Table of minimum direct gap and effective electron mass for crystals of four elements

Below are 7 crystals of four elements. The minimum direct gap and effective electron mass in the table come from PBE calculations run in CP2K. The crystal structures were relaxed with r2SCAN+rVV10 beforehand, and these calculations use those geometries.

```json
[
  {"crystal": "GeBiSb3Te7", "structure": "P3m1", "minimum direct gap (eV)": 0.32, "electron mass (mₑ)": 0.112},
  {"crystal": "SnBiSbTe4", "structure": "C2/m", "minimum direct gap (eV)": 0.38, "electron mass (mₑ)": 0.123},
  {"crystal": "GeBiSb3S7", "structure": "P3m1", "minimum direct gap (eV)": 0.54, "electron mass (mₑ)": 0.232},
  {"crystal": "TaPb2BiO6", "structure": "Pmm2", "minimum direct gap (eV)": 1.52, "electron mass (mₑ)": 0.538},
  {"crystal": "PtSn2Se3S3", "structure": "Cm", "minimum direct gap (eV)": 1.23, "electron mass (mₑ)": 0.738},
  {"crystal": "Ca2TaBiO6", "structure": "Pmm2", "minimum direct gap (eV)": 1.93, "electron mass (mₑ)": 2.010},
  {"crystal": "Sr2TaBiO6", "structure": "Pmm2", "minimum direct gap (eV)": 2.12, "electron mass (mₑ)": 2.647}
]
```

Of all entries, Sr2TaBiO6 has the largest minimum direct gap (2.12 eV), while the minimum direct gap of GeBiSb3Te7 is smallest (0.32 eV). There is a tendency for the minimum direct gap to be larger where the effective electron mass is larger. An exception to this is PtSn2Se3S3 compared with TaPb2BiO6. Its effective electron mass is larger (0.738 mₑ against 0.538 mₑ), and still its minimum direct gap (1.23 eV) is smaller than that of TaPb2BiO6 (1.52 eV). Of these crystals, 3 contain antimony. Their mean minimum direct gap is 0.41 eV, while the others have a mean of 1.70 eV.